Listed here are 15 films that contain tellurium together with their band gap and mean nearest-neighbour distance, which were computed with PBEsol using the unnamed plane-wave code.

```
crystal            crystal structure                     film  band gap (eV)  mean nearest-neighbour distance (Å)
La2BiTe(001)                I4_1/amd                    9.7 Å           0.00                                3.168
TlBiTe2(11-20)                  R-3m                    6.7 Å           0.00                                3.127
Te11Se(001)                       C2                   17.7 Å           0.00                                2.871
HfGeTe(100)                        –  10 Å, Ge at the surface           0.00                                2.803
BaMo3Te3(0001)                P6_3/m                   11.4 Å           0.00                                2.792
CdTe(110)                          –   9 Å, Te at the surface           1.44                                2.765
ZnHg4Te4Se(11-20)                R3m                    6.7 Å           0.85                                2.672
TiZnTe4(100)                    P2/m                    5.9 Å           0.00                                2.669
HgZnTe2(110)                   I-42d                   11.1 Å           0.97                                2.644
ZnHgTeSe(11-20)                 P3m1                    6.4 Å           1.52                                2.520
PtTeSe(010)                       Cm                    3.9 Å           0.00                                2.452
Zn5TeSe4(100)                  I-4m2                    8.1 Å           1.60                                2.416
Bi2TeO2(101)                  I4/mmm                    3.8 Å           0.95                                2.307
Cu2GeTeS2(100)                  Imm2                    7.8 Å           0.19                                2.276
TeO2(100)                   P4_12_12                    7.3 Å           2.90                                1.894
```

In general, a larger mean nearest-neighbour distance goes along with a smaller band gap in this set. This is not without exceptions. CdTe(110), whose mean nearest-neighbour distance of 2.765 Å is larger than that of PtTeSe(010) (2.452 Å), has a band gap of 1.44 eV, which is larger than the 0.00 eV of PtTeSe(010). BaMo3Te3(0001) and CdTe(110) nearly match in mean nearest-neighbour distance, at 2.792 Å and 2.765 Å, but not in band gap, where they give 0.00 eV and 1.44 eV.